### Bulk modulus, maximum zone-centre phonon frequency without LO shift and Young's modulus of crystals that contain bismuth

We calculated the bulk modulus, maximum zone-centre phonon frequency without LO shift and Young's modulus of 10 crystals that contain bismuth at the PET-MAD-S 1.6 level with UPET. The values are listed in the table below. The mean atomic mass is fixed by the chemical formula and is therefore not a result of the calculations.

| crystal | structure | bulk modulus (GPa) | mean atomic mass (u) | max. phonon at Γ, no LO shift (cm⁻¹) | Young's modulus (GPa) |
|---|---|---|---|---|---|
| InIrBi | half-Heusler | 99.69 | 172.0 | 130.1 | 89 |
| CuAg5Bi2 | Pm | 72.49 | 127.6 | 138.3 | 34 |
| SrHfBiSb | R3m | 51.50 | 149.2 | 147.0 | 79 |
| Ca2ZnBi2 | Ibam | 35.68 | 112.7 | 194.1 | 49 |
| HgGeBi2 | P3m1 | 38.90 | 172.8 | 195.8 | 22 |
| CaCdBiF | P4/nmm | 46.93 | 95.1 | 221.6 | 53 |
| BaCaGa2Bi2 | P2/m | 33.55 | 122.5 | 236.4 | 43 |
| Ga2In2Bi3P | Pmm2 | 42.24 | 128.4 | 295.4 | 57 |
| Li3Al2Bi2 | C2/m | 26.85 | 70.4 | 386.7 | 40 |
| TiWBi2O8 | C2 | 111.84 | 64.8 | 785.9 | 123 |

Crystals with a higher mean atomic mass generally have a lower maximum zone-centre phonon frequency without LO shift, although the trend is not without exceptions. HgGeBi2 and CuAg5Bi2 depart from this trend: HgGeBi2 has the higher mean atomic mass (172.8 u against 127.6 u), yet its maximum zone-centre phonon frequency without LO shift is higher (195.8 cm⁻¹ against 138.3 cm⁻¹). TiWBi2O8 shows the highest maximum zone-centre phonon frequency without LO shift of all entries, 785.9 cm⁻¹. At the other end of the range lies InIrBi, with 130.1 cm⁻¹.